Calculated density of states near the Fermi level, work function and mean nearest-neighbour distance of single layers that contain selenium

The table lists the density of states near the Fermi level, work function and mean nearest-neighbour distance of 6 single layers that contain selenium, calculated with PBEsol in GPAW.

```
crystal     DOS within 0.2 eV of the Fermi level (states/eV per atom)  work function (eV)  mean nearest-neighbour distance (Å)
MnPSe3                                                          0.419               4.721                                2.303
Ta2SiSe2                                                        0.330               4.770                                2.548
TiReSe4                                                         0.433               5.301                                2.503
VGeSe2S2                                                        0.360               5.532                                2.392
HfMoSe4                                                         0.529               5.671                                2.566
Zr2Sn2Se7S                                                      0.194               5.865                                2.632
```

No crystal here exceeds Zr2Sn2Se7S in mean nearest-neighbour distance, and none falls below MnPSe3. As a tendency, the mean nearest-neighbour distance is larger in those crystals whose work function is larger. The tendency does not hold for VGeSe2S2 and Ta2SiSe2. Although VGeSe2S2 has a larger work function (5.532 eV, compared with 4.770 eV), its mean nearest-neighbour distance is smaller: 2.392 Å against 2.548 Å.